Listed below are 11 crystals that contain strontium, each with its bulk modulus, longitudinal speed of sound, shear modulus and band gap as calculated with rev-vdW-DF2 in CP2K.

```
crystal             structure  bulk modulus (GPa)  longitudinal speed of sound (km/s)  shear modulus (GPa)  band gap (eV)
SrGeO3       cubic perovskite               150.8                                7.18               118.41            0.0
SrTaO3       cubic perovskite               191.6                                6.21                88.48            0.0
SrZrN2                   R-3m               153.6                                7.22               112.62            0.2
SrHfN2                   R-3m               159.3                                6.11               119.90            0.3
SrSnO3       cubic perovskite               133.9                                6.49                90.07            0.7
SrTe                rock salt                34.4                                3.65                21.83            1.6
SrZrO3       cubic perovskite               159.0                                7.41                94.92            3.3
Rb2Sr2I3Cl3              Pmmm                18.5                                3.06                 8.37            3.3
SrO                 rock salt                88.5                                5.85                59.63            3.4
SrHfO3       cubic perovskite               167.7                                6.42               106.56            3.8
CsSrBrCl2                P4mm                19.6                                3.16                 9.29            4.5
```

With 119.90 GPa, SrHfN2 has the highest shear modulus in the table, and Rb2Sr2I3Cl3 has the lowest, at 8.37 GPa. A higher longitudinal speed of sound is, for the most part, accompanied by a higher shear modulus. For SrZrO3, the longitudinal speed of sound of 7.41 km/s exceeds the 6.11 km/s of SrHfN2, yet its shear modulus is lower, 94.92 GPa against 119.90 GPa, contrary to the trend. Among the 6 crystals that contain oxygen, the mean shear modulus is 93.01 GPa, compared with 54.40 GPa for the remaining ones.